The change in volume per atom and density of states near the Fermi level given here for 16 point defects in crystals that contain boron were calculated, with r2SCAN as the method and the unnamed code as the code.

```
crystal,crystal structure,defect,change in volume (%),DOS within 0.4 eV of the Fermi level (states/eV per atom)
AlGaW2B2,Amm2,"Zn-doped, cell of 30 atoms",-0.024,0.19
Ru2B3,P6_3/mmc,"Ni-doped, cell of 40 atoms",-0.571,0.22
Mo3B2,P4/mbm,"Ga-doped, cell of 30 atoms",2.820,0.50
Mo3B,Cmcm,"N-doped, cell of 24 atoms",-0.783,0.61
TlBAsP,R3m,25% Ge,-1.665,0.15
V5SiB2,I4/mcm,"Hf-doped, cell of 32 atoms",2.454,0.44
VB2,P6/mmm,"Ga-doped, cell of 24 atoms",5.851,0.39
ThNi2B2C,I4/mmm,"Fe-doped, cell of 30 atoms",-0.080,0.48
ScB2,P6/mmm,"O-doped, cell of 24 atoms",0.787,0.25
NaPt3B,P6/mmm,25% Se,6.484,0.32
YB4,P4/mbm,"Al-doped, cell of 40 atoms",4.178,0.12
LuRuB4,Pbam,6.25% C,-0.760,0.21
GaInBAs3,P3m1,"Sn-doped, cell of 24 atoms",1.001,0.11
HfB2,P6/mmm,"Nb-doped, cell of 24 atoms",-0.925,0.14
B13C2,R-3m,"O-doped, cell of 60 atoms",0.606,0.13
W2B,I4/mcm,"Hf-doped, cell of 24 atoms",1.335,0.47
```

In this table, the change in volume per atom and the density of states near the Fermi level show no clear relation. At the top of the range in change in volume per atom sits NaPt3B with 25% Se with 6.484 %, and at the bottom TlBAsP with 25% Ge with −1.665 %.